### Crystals of space group R3m that contain rhenium: density and lattice parameter c

The following table brings together 6 crystals of space group R3m that contain rhenium, with density and lattice parameter c for each, as calculated with PBEsol in the program VASP.

| crystal | density (g/cm³) | c (Å) |
|---|---|---|
| V2Ga2CoRe3 | 13.379 | 20.62 |
| Re3WTe4S4 | 9.035 | 17.55 |
| TaRe3Te4S4 | 8.844 | 18.15 |
| Re3MoTe4S4 | 8.466 | 17.60 |
| NbRe3Te4S4 | 8.265 | 18.24 |
| TiRe3Te4S4 | 8.016 | 18.43 |

Comparing the density with the lattice parameter c reveals no obvious pattern among these crystals. At one end of the range stands V2Ga2CoRe3, whose lattice parameter c of 20.62 Å is the largest here. At the other end is Re3WTe4S4, with 17.55 Å.